### Band gap and density of crystals of space group R-3 that contain oxygen

Calculated band gap and density for 9 crystals of space group R-3 that contain oxygen. Method: PBEsol. Code: VASP.

| crystal | band gap (eV) | density (g/cm³) |
|---|---|---|
| AgSbO3 | 0.00 | 6.757 |
| Ru3WO8 | 0.00 | 8.884 |
| MnSnO3 | 0.00 | 6.149 |
| TiCu2WO6 | 0.15 | 7.300 |
| TiRuBi2O6 | 0.28 | 9.294 |
| WSeO6 | 1.39 | 6.811 |
| InBiO3 | 1.57 | 8.585 |
| Ba2ScBiO6 | 1.88 | 7.122 |
| MnZnC2O6 | 2.06 | 4.111 |

Density runs from 4.111 g/cm³ for MnZnC2O6 up to 9.294 g/cm³ for TiRuBi2O6. No clear link between band gap and density in this table.

A calculation like this does not prove a crystal can be made. Some entries here are paper crystals only.